**Exercise: transverse speed of sound and elastic constant C33 for crystals that contain sodium**

This exercise uses 12 crystals that contain sodium. Their transverse speed of sound and elastic constant C33 come from calculations with SevenNet-l3i5 in SevenNet.

```
crystal              transverse speed of sound (km/s)  C33 (GPa)
NaAuO (P4/mmm)                                  1.808     319.96
NaLaZr2O6 (P4/mmm)                              3.663     309.88
NaYGe2O6 (P4/mmm)                               4.310     290.14
Na2TaNbO6 (R3)                                  3.048     179.36
NaNb2CuO6 (R3)                                  2.631     177.55
NaInO (P4/mmm)                                  2.621     154.89
Na2Pb6BiSbO12 (R-3)                             1.600     147.70
Na3Ga2In3N6 (P-6)                               2.488     126.79
Na2MnZnO4 (P-6m2)                               2.499      76.80
NaLiBi2O6 (R3)                                  1.798      50.54
K2Na2I2O (I4/mmm)                               1.566      42.59
NaEuZn2 (P4/mmm)                                1.426      28.00
```

There is a trend. A higher elastic constant C33 tends to go with a higher transverse speed of sound. The trend fails for NaAuO and NaNb2CuO6. Their elastic constant C33 values are 319.96 GPa and 177.55 GPa. Their transverse speed of sound values are 1.808 km/s and 2.631 km/s. The transverse speed of sound of NaAuO is lower, although its elastic constant C33 is higher. NaYGe2O6 has the highest transverse speed of sound in the table, 4.310 km/s. The lowest transverse speed of sound belongs to NaEuZn2, with 1.426 km/s.